### Overview of the calculated mean nearest-neighbour distance and density of crystals that contain gallium

The mean nearest-neighbour distance and density reported here for 15 crystals that contain gallium are calculated values. They were obtained with the unnamed code, using PBE. The mean atomic mass depends only on the chemical formula and is therefore not a result of the calculations.

```
crystal             mean atomic mass (u)  mean nearest-neighbour distance (Å)  density (g/cm³)
GaInAg9Bi (P3m1)                   113.7                                 2.93             9.78
GaGeBiSe4 (I-4m2)                   95.3                                 2.74             6.22
GaAlSb2 (Pmn2_1)                    85.1                                 2.69             4.70
AlGaIn3Sb3N2 (Cm)                   83.4                                 2.28             5.80
GaInN2 (Cm)                         53.1                                 2.02             6.39
Gd2AlGaO6 (R-3)                     50.7                                 2.00             7.62
V3Ga2Fe3N2 (P-4m2)                  48.8                                 2.07             7.08
Ga4P3N (P3m1)                       48.2                                 2.23             4.32
GdGa3O6 (C2/m)                      46.2                                 1.92             5.92
AlGa3P4 (P-43m)                     45.0                                 2.38             3.58
ScGa3C3 (P6_3/mmc)                  41.5                                 2.10             5.58
MgGa2O4 (Imma)                      32.5                                 1.93             5.14
Ga2SiGeO7 (Cm)                      32.0                                 1.73             4.63
GaBO3 (R-3c)                        25.7                                 1.51             4.79
Sc2AlGaB2N6 (Cm)                    24.4                                 1.76             3.92
```

Of the crystals listed, GaInAg9Bi has the largest mean nearest-neighbour distance (2.93 Å) and GaBO3 the smallest mean nearest-neighbour distance (1.51 Å). The mean atomic masses and mean nearest-neighbour distances in the table are broadly correlated: crystals with a higher mean atomic mass mostly show a larger mean nearest-neighbour distance. One deviation from the trend is found when GaInN2 is compared with AlGa3P4: with a higher mean atomic mass (53.1 u against 45.0 u), GaInN2 nevertheless has a mean nearest-neighbour distance that is smaller (2.02 Å against 2.38 Å).

With PBE, volumes tend to be slightly overestimated, and densities correspondingly slightly underestimated. Calculations of this kind do not show whether all of these crystals can be made, and some of them exist only on paper.